## Formation energy, density and maximum zone-centre phonon frequency without LO shift of crystals that contain gallium

Table of formation energy, density and maximum zone-centre phonon frequency without LO shift, calculated with PET-OMAD-S in UPET, covering 17 crystals that contain gallium. Mean atomic masses were taken from the formulae and are not outputs of the runs.

\begin{tabular}{lrrrr}
\hline
crystal & formation energy (eV/atom) & density (g/cm³) & mean atomic mass (u) & max. phonon at Γ, no LO shift (cm⁻¹) \\
\hline
CaZn2Ga2 (P4/nmm) & -0.365 & 5.6 & 62.06 & 232.6 \\
Ga2In2AsN3 (Pm) & -0.149 & 6.4 & 60.75 & 573.8 \\
SrTiGa2Pt2 (Imm2) & -0.646 & 9.7 & 110.85 & 235.4 \\
BaZnGaPt (R3m) & -0.571 & 8.1 & 116.88 & 199.5 \\
GaBiS3 (R3c) & -0.433 & 5.7 & 74.98 & 317.9 \\
Sc2AlGaN4 (P3m1) & -1.338 & 4.0 & 30.33 & 731.6 \\
ScGa2B3As6 (P3m1) & -0.036 & 5.1 & 55.53 & 654.3 \\
YAl3Ga2N6 (P3m1) & -1.103 & 4.6 & 32.78 & 807.9 \\
AlGaCu6 (Pmm2) & -0.166 & 8.3 & 59.75 & 296.2 \\
Li2Ga2SnAs (P3m1) & -0.268 & 5.0 & 57.83 & 253.2 \\
BaGa2 (P4/nmm) & -0.455 & 5.7 & 92.26 & 167.2 \\
YAlGa2N4 (P2/m) & -0.748 & 6.2 & 38.92 & 684.2 \\
NaGaTeSe (P4/mmm) & -0.328 & 5.3 & 74.82 & 248.3 \\
GaAuPdSb (P3m1) & -0.290 & 10.5 & 123.72 & 198.7 \\
GaIn4Sb5 (R3m) & -0.073 & 5.7 & 113.78 & 200.8 \\
Al3Ga5As5P3 (P3m1) & -0.384 & 4.3 & 56.07 & 425.8 \\
GaAuBrN (R3m) & 0.171 & 8.7 & 90.15 & 661.6 \\
\hline
\end{tabular}

The mean atomic mass broadly runs against the maximum zone-centre phonon frequency without LO shift: a higher maximum zone-centre phonon frequency without LO shift usually comes with a lower mean atomic mass. GaAuBrN goes against this: its maximum zone-centre phonon frequency without LO shift is higher than that of Li2Ga2SnAs (661.6 cm⁻¹ against 253.2 cm⁻¹), yet its mean atomic mass of 90.15 u is higher than the 57.83 u of Li2Ga2SnAs. The 5 crystals that contain nitrogen have a mean maximum zone-centre phonon frequency without LO shift of 691.8 cm⁻¹, the others one of 285.8 cm⁻¹. For CaZn2Ga2 and SrTiGa2Pt2 the maximum zone-centre phonon frequency without LO shift is almost equal (232.6 cm⁻¹, 235.4 cm⁻¹), while the mean atomic mass is 62.06 u for the first and 110.85 u for the second. The highest maximum zone-centre phonon frequency without LO shift in the table is that of YAl3Ga2N6 (807.9 cm⁻¹), the lowest that of BaGa2 (167.2 cm⁻¹).